Crystals of four elements and their effective electron mass, density and mean nearest-neighbour distance

The effective electron mass, density and mean nearest-neighbour distance of 10 crystals of four elements were computed with vdW-DF-cx in SIESTA 5.4.2. The table collects the results.

```
crystal,structure,electron mass (mₑ),density (g/cm³),mean nearest-neighbour distance (Å)
HfGeSn2O8,Immm,0.222,7.1,1.9977
Mg4SiSnO8,F-43m,0.312,4.1,1.8951
Cd3TeSeS,Cm,0.069,5.4,2.6089
AlGa2As2P,Cm,0.078,4.2,2.4194
Li3Al2GaO6,C2/m,0.494,3.9,1.9859
Cs4ZnHgCl8,Pm,0.815,3.8,2.6989
LiTaCu2S4,P-42m,1.091,4.1,2.3458
Ga3InSe3S,P3m1,0.107,4.9,2.5017
Be3CdTe2S2,R3m,0.273,4.5,2.3112
KAl2TlF8,Cmmm,0.735,4.6,1.9967
```

The density tends to fall as the effective electron mass rises. HfGeSn2O8 and AlGa2As2P go against this tendency. The effective electron mass of HfGeSn2O8 is larger (0.222 mₑ against 0.078 mₑ), yet its density is higher (7.1 g/cm³ against 4.2 g/cm³). Of all entries, HfGeSn2O8 has the highest density (7.1 g/cm³). Cs4ZnHgCl8 has the lowest (3.8 g/cm³).